For 9 crystals that contain scandium, the minimum direct gap and formation energy were calculated with PBE, using VASP, and are listed below. The column of mean atomic mass is derived from the formula alone.

```
crystal            minimum direct gap (eV)  formation energy (eV/atom)  mean atomic mass (u)
ScGaSnO5 (P2/m)                      2.090                       -2.31                 39.17
ScTaO4 (P2_1)                        3.205                       -3.16                 48.32
Y2ScNbO7 (Cm)                        4.268                       -3.34                 38.88
ScAuO3 (C2/c)                        1.052                       -1.74                 57.98
ScInTe3 (Cc)                         1.189                       -0.69                108.52
Sc7GaN8 (C2/m)                       1.046                       -1.65                 31.03
BaSc2TiO6 (R32)                      2.228                       -3.04                 37.11
ScTaPb2S6 (Fm-3m)                    0.195                       -0.78                 83.27
Cs3ScI6 (Fm-3m)                      2.478                       -1.53                120.51
```

Crystals with a larger minimum direct gap tend to have a lower formation energy. The tendency does not hold for ScInTe3 compared with Sc7GaN8. Although the minimum direct gap of ScInTe3 is larger, at 1.189 eV against 1.046 eV, its formation energy of -0.69 eV/atom is higher than the -1.65 eV/atom of Sc7GaN8. The minimum direct gap is largest for Y2ScNbO7, at 4.268 eV, and smallest for ScTaPb2S6, at 0.195 eV. Splitting the table gives 5 crystals that contain oxygen, with a mean minimum direct gap of 2.569 eV. The other crystals average 1.227 eV.

The calculations say nothing about whether every crystal here can be made. Some have so far existed only on paper.